## Calculated values of ionisation energy and band gap for films with (11-20) faces

The ionisation energy and band gap of 8 films with (11-20) faces are listed in the table below. All values were calculated with PBEsol in VASP.

```
crystal,crystal structure,film,ionisation energy (eV),band gap (eV)
SnPb2Se3(11-20),P-3m1,4.3 Å,4.62,1.24
CaPbTe2(11-20),–,"9 Å, Te at the surface",4.72,1.41
NaYS2(11-20),R-3m,7.9 Å,5.03,2.39
NaBiSe2(11-20),R3m,7.4 Å,5.15,1.47
ZnCdHgSe3(11-20),P3m1,4.2 Å,5.65,1.72
BN(11-20),wurtzite,10.2 Å,6.74,3.96
Cd2H2BrClO2(11-20),P3m1,9.2 Å,6.82,2.60
NaSbO3(11-20),R-3,10.7 Å,7.00,2.06
```

Crystals with a larger band gap tend to have a higher ionisation energy as well. An exception to this tendency is provided by NaYS2(11-20) and ZnCdHgSe3(11-20): NaYS2(11-20) has the larger band gap of the two (2.39 eV against 1.72 eV), yet its ionisation energy (5.03 eV) is lower than that of ZnCdHgSe3(11-20) (5.65 eV). Values of the ionisation energy range from 4.62 eV for SnPb2Se3(11-20) to 7.00 eV for NaSbO3(11-20).